### Table of minimum direct gaps for crystals of two elements

Calculated minimum direct gaps of 13 crystals of two elements. Method RPBE, program SIESTA 5.4.2. Before these calculations, all structures were relaxed with PBE. The mean atomic mass is not a calculated result. It follows from the formula.

| crystal | mean atomic mass (u) | minimum direct gap (eV) |
|---|---|---|
| Ga2O3 (R-3) | 37 | 2.71 |
| SiO2 (C222_1) | 20 | 5.76 |
| Si2Ge3 (R3m) | 55 | 0.56 |
| Si7Ge3 (R3m) | 41 | 1.14 |
| Si3Ge2 (Cm) | 46 | 0.96 |
| BP (wurtzite) | 21 | 2.78 |
| CaSe (rock salt) | 60 | 3.26 |
| Si9Ge (R3m) | 33 | 1.38 |
| ZrO2 (Pca2_1) | 41 | 3.91 |
| SiGe (P3m1) | 50 | 0.76 |
| HfO2 (fluorite) | 70 | 3.87 |
| HfO2 (P2_1/c) | 70 | 4.09 |
| HfO2 (I4_1/amd) | 70 | 4.72 |

SiO2 has the largest minimum direct gap (5.76 eV), and Si2Ge3 has the smallest minimum direct gap (0.56 eV). Mean atomic mass and minimum direct gap show no clear relation in this table. For the 5 crystals that contain germanium, the mean minimum direct gap is 0.96 eV, compared with 3.89 eV for the rest.